**Data on minimum optical phonon frequency, formation energy and Young's modulus for crystals that contain lithium**

Using MACE 0.3.16 at the MACE-MPA-0 level, we calculated the minimum optical phonon frequency, formation energy and Young's modulus of 19 crystals that contain lithium. The table summarizes the results.

\begin{tabular}{lrrr}
\hline
crystal & min. optical phonon at Γ (cm⁻¹) & formation energy (eV/atom) & Young's modulus (GPa) \\
\hline
LiGaC (P6\_3/mmc) & -88.2 & 0.23 & 59 \\
NaLiV2Se4 (P2/m) & -83.1 & -0.87 & 49 \\
Li4InAg2Bi (R3m) & 37.0 & -0.33 & 37 \\
LiAuTe4 (P2/c) & 37.3 & -0.29 & 23 \\
LiAsO3 (R-3c) & 46.4 & -1.46 & 41 \\
Li2CdSiSe4 (I-4) & 58.6 & -0.84 & 38 \\
Li6CuCl8 (Fm-3m) & 61.9 & -1.64 & 30 \\
Li4MgP2 (R-3m) & 66.8 & -0.56 & 40 \\
LiGaNiCl6 (P-31c) & 71.0 & -1.09 & 53 \\
Li4Fe4As3P (Amm2) & 81.4 & -0.50 & 94 \\
LiInO (P4/mmm) & 84.9 & -1.23 & 82 \\
RbLiBi2O6 (R3) & 86.4 & -1.21 & 95 \\
CaLi2Si2O6 (R-3) & 88.6 & -2.57 & 34 \\
Li2BiPO6 (R3) & 107.8 & -1.74 & 67 \\
LiAgPtSn (F-43m) & 111.8 & -0.44 & 50 \\
CsLiTaNbO6 (R3m) & 114.0 & -2.55 & 69 \\
LiCrRu2 (Heusler) & 118.4 & 0.11 & 180 \\
LiPTeO6 (Imma) & 131.8 & -1.59 & 228 \\
Li2TaSbO6 (R3) & 152.5 & -2.34 & 223 \\
\hline
\end{tabular}

A higher Young's modulus mostly goes with a higher minimum optical phonon frequency. The trend does not hold for LiGaC and CaLi2Si2O6. Although the Young's modulus of LiGaC is higher (59 GPa versus 34 GPa), its minimum optical phonon frequency, -88.2 cm⁻¹, is lower than that of CaLi2Si2O6, 88.6 cm⁻¹. Another counterexample involves NaLiV2Se4 and Li6CuCl8. Although NaLiV2Se4 has the higher Young's modulus of the two (49 GPa against 30 GPa), its minimum optical phonon frequency of -83.1 cm⁻¹ is lower than the value of 61.9 cm⁻¹ for Li6CuCl8. The minimum optical phonon frequency spans from -88.2 cm⁻¹ for LiGaC to 152.5 cm⁻¹ for Li2TaSbO6. Averaged over the 8 crystals that contain oxygen, the minimum optical phonon frequency is 101.5 cm⁻¹. The remaining crystals average 43.0 cm⁻¹.

Negative entries in the phonon table denote imaginary frequencies, which indicate that the structure is not stable in this form.